### Table of elastic constant C44 and Debye temperature for crystals of space group R3

This table gives elastic constant C44 and Debye temperature for 19 crystals of space group R3. The values are not measured. They were calculated with MACE-MPA-0+D3(BJ), using MACE.

```
crystal,C44 (GPa),elastic Debye temperature (K)
ZnCdSn2O6,25.41,363.5
MgZn3Si2Sn2O12,21.57,441.0
Y2GaInO6,58.84,453.5
Al3GaS6,35.87,466.5
HfCd2GeO6,82.92,467.9
HfZn2SnO6,76.09,473.9
Li2TaPO6,28.91,478.9
NaLiTa2O6,78.30,489.2
NaLiTaNbO6,60.82,494.5
AlIn3O6,76.50,503.9
ScGa2InO6,68.53,526.9
ScGa5N6,73.58,565.5
ScAl2Ga2In3O12,79.37,566.8
MgZnGe2O6,55.64,585.8
LuAl2GaO6,94.11,588.0
Ga5BN6,83.54,629.3
LuAl3O6,104.00,647.1
ScAl2GaO6,97.83,743.2
Mg2SiGeO6,94.74,798.0
```

The Debye temperature and the elastic constant C44 tend to rise together: a higher Debye temperature usually goes with a higher elastic constant C44. Compare MgZnGe2O6 and HfCd2GeO6. MgZnGe2O6 has the higher Debye temperature, 585.8 K against 467.9 K. Its elastic constant C44, however, is lower: 55.64 GPa against 82.92 GPa. Although MgZnGe2O6 and LuAl2GaO6 are almost equal in Debye temperature (585.8 K, 588.0 K), they differ clearly in elastic constant C44 (55.64 GPa, 94.11 GPa).